The data set covers 10 films that contain hafnium. For each crystal it gives density of states near the Fermi level and work function, calculated with PBE using CP2K 2026.2. The crystal structures were relaxed with PBEsol before these calculations.

```
crystal           crystal structure                     film  DOS within 0.2 eV of the Fermi level (states/eV per atom)  work function (eV)
Hf3Ti2C5(001)                     –  12 Å, Ti at the surface                                                      0.171                 4.8
Zr2HfN3(001)                 I4/mmm                   20.4 Å                                                      0.323                 2.1
Hf2SiC(100)                  Pmn2_1                    9.6 Å                                                      0.379                 4.1
HfC(110)                  rock salt                    8.1 Å                                                      0.403                 3.8
HfWN2(11-20)                  P-6m2                    7.3 Å                                                      0.546                 4.2
ZrHfSi2(001)                 P2_1/c                   12.2 Å                                                      0.589                 3.2
HfTaSi4(0001)                     –   9 Å, Hf at the surface                                                      0.591                 3.6
HfSn2(0001)                  P6_222                    5.1 Å                                                      0.819                 4.0
Zr2HfAl3Ni3(010)               Amm2                    5.9 Å                                                      1.000                 3.6
Hf2Pd(110)                   I4/mmm                    6.9 Å                                                      1.142                 3.9
```

- The density of states near the Fermi level ranges from 0.171 states/eV per atom for Hf3Ti2C5(001) to 1.142 states/eV per atom for Hf2Pd(110).
- The density of states near the Fermi level does not follow the work function in any clear way here.
- For the 3 crystals that contain carbon, the density of states near the Fermi level averages 0.318 states/eV per atom. For all others it averages 0.716 states/eV per atom.